Crystals of space group C2/m: density, minimum direct gap and volume per atom

Calculated with LDA in SIESTA: density, minimum direct gap and volume per atom for 7 crystals of space group C2/m.

| crystal | density (g/cm³) | minimum direct gap (eV) | volume per atom (Å³) |
|---|---|---|---|
| GeAs | 5.5 | 0.188 | 22.43 |
| MgZn6O7 | 6.7 | 1.590 | 9.34 |
| NbGaO4 | 5.1 | 3.696 | 12.29 |
| AlCuBr4 | 4.9 | 1.380 | 23.24 |
| PtSn3S8 | 5.4 | 0.749 | 20.56 |
| SiO2 | 3.7 | 6.040 | 8.89 |
| Ba2TaBiO6 | 8.3 | 2.396 | 15.17 |

The volume per atom of AlCuBr4, 23.24 Å³, is the largest in the table. That of SiO2, 8.89 Å³, is the smallest. Crystals with a larger minimum direct gap mostly have a smaller volume per atom, with some exceptions.

Compare NbGaO4 and MgZn6O7. NbGaO4 has a larger minimum direct gap (3.696 eV vs 1.590 eV), but its volume per atom is larger: 12.29 Å³ vs 9.34 Å³. Volume per atom averages 11.42 Å³ over the 4 crystals that contain oxygen and 22.08 Å³ over the remaining ones.